### Calculated mean nearest-neighbour distance, density and formation energy of crystals that contain germanium

The table lists the mean nearest-neighbour distance, density and formation energy of 11 crystals that contain germanium, calculated with HSE06 in the unnamed code. The column of mean atomic mass follows from composition alone.

\begin{tabular}{lrrrrr}
\hline
crystal & structure & mean atomic mass (u) & mean nearest-neighbour distance (Å) & density (g/cm³) & formation energy (eV/atom) \\
\hline
SrGeO3 & cubic perovskite & 41.65 & 2.0556 & 6.32 & -2.264 \\
ZrTi3Ge2 & I4mm & 63.35 & 2.6898 & 6.17 & -0.692 \\
IrGeP & Pmn2\_1 & 98.61 & 2.3490 & 10.44 & -0.642 \\
Pd3Ge & I4/mcm & 97.97 & 2.5364 & 10.98 & -0.593 \\
PdGe & Pnma & 89.53 & 2.4962 & 9.29 & -0.573 \\
TaNiGe & P6\_3mc & 104.09 & 2.4683 & 12.10 & -0.438 \\
FeAg2GeSe4 & Pmn2\_1 & 82.51 & 2.4492 & 5.42 & -0.400 \\
Pt2SiGe3 & Pn-3m & 106.02 & 2.5753 & 10.04 & -0.376 \\
MgZnGe2As4 & I-4 & 66.83 & 2.4640 & 4.67 & -0.285 \\
CdGeAsP & I2\_12\_12\_1 & 72.73 & 2.4295 & 5.06 & -0.158 \\
CoGe2 & I4/mcm & 68.06 & 2.4731 & 8.41 & 0.103 \\
\hline
\end{tabular}

The density ranges from 4.67 g/cm³ for MgZnGe2As4 to 12.10 g/cm³ for TaNiGe. Where the density is higher, the mean atomic mass is usually higher as well. The tendency does not hold for SrGeO3 and CdGeAsP. Although SrGeO3 has the higher density, 6.32 g/cm³ compared with 5.06 g/cm³, its mean atomic mass of 41.65 u is lower than the 72.73 u of CdGeAsP. Although the atoms of CdGeAsP are heavier on average than those of SrGeO3, CdGeAsP has the lower density. Its atoms take up more room, 23.9 Å³ against 10.9 Å³, and this accounts for the difference.